### Calculated effective electron mass and formation energy of crystals of space group P6_3/mmc that contain oxygen

The table below lists the effective electron mass and formation energy of 8 crystals of space group P6_3/mmc that contain oxygen, which we calculate with PBEsol in VASP.

```
crystal   electron mass (mₑ)  formation energy (eV/atom)
Zn2In2O5                0.14                       -1.51
MgAgBO3                 0.33                       -1.95
KLaO2                   0.54                       -2.52
LiNbO2                  1.69                       -2.53
CsInO2                  0.28                       -1.53
CsLaO2                  0.53                       -2.67
Mg4Ga2O7                0.29                       -2.40
BaGeO3                  0.35                       -2.29
```

Of all crystals in the table, Zn2In2O5 has the highest formation energy (-1.51 eV/atom) and CsLaO2 the lowest (-2.67 eV/atom). As a rule, where the formation energy is higher, the effective electron mass is smaller. Compare MgAgBO3 with Mg4Ga2O7: MgAgBO3 has the higher formation energy, -1.95 eV/atom against -2.40 eV/atom, while its effective electron mass of 0.33 mₑ is larger than the 0.29 mₑ of Mg4Ga2O7. The formation energy of KLaO2 (-2.52 eV/atom) is close to that of LiNbO2 (-2.53 eV/atom), while their effective electron masses differ clearly: 0.54 mₑ against 1.69 mₑ.